For 9 films that contain oxygen, the maximum atomic spin moment, ionisation energy and electron affinity were calculated with r2SCAN using the unnamed code. The results are collected in the following table.

```
crystal         crystal structure                     film  max. spin moment of an atom (μB)  ionisation energy (eV)  electron affinity (eV)
CoAs2O6(11-20)              P-31m                    9.6 Å                               2.7                     6.7                   5.441
Ba2FeBiO6(110)              Fm-3m                    5.8 Å                               2.2                     5.5                   4.283
CrIn2TeO8(010)               Cmmm                    6.9 Å                               1.8                     6.9                   6.546
NiWO4(110)                   P2/c                   10.6 Å                               1.7                     7.8                   6.166
Mg5Ni2O7(110)                   –  10 Å, Ni at the surface                               1.6                     5.4                   4.761
NbVO4(110)                 I4_1md                    7.0 Å                               1.5                     5.4                   4.909
MoO2(111)                fluorite                    8.5 Å                               1.4                     5.3                   4.186
NbNiO4(001)                  P2/c                    7.5 Å                               0.9                     7.3                   6.848
CuWO4(010)                   P2/c                   11.0 Å                               0.7                     7.7                   7.310
```

Ordering the crystals by ionisation energy shows that the electron affinity mostly follows. Those with a higher ionisation energy usually have a larger electron affinity. The trend does not hold for all pairs. The ionisation energy of NiWO4(110) is higher than that of NbNiO4(001) (7.8 eV against 7.3 eV), but its electron affinity is smaller (6.166 eV against 6.848 eV). Among the entries, CuWO4(010) has the largest electron affinity, at 7.310 eV, and MoO2(111) has the smallest electron affinity, at 4.186 eV.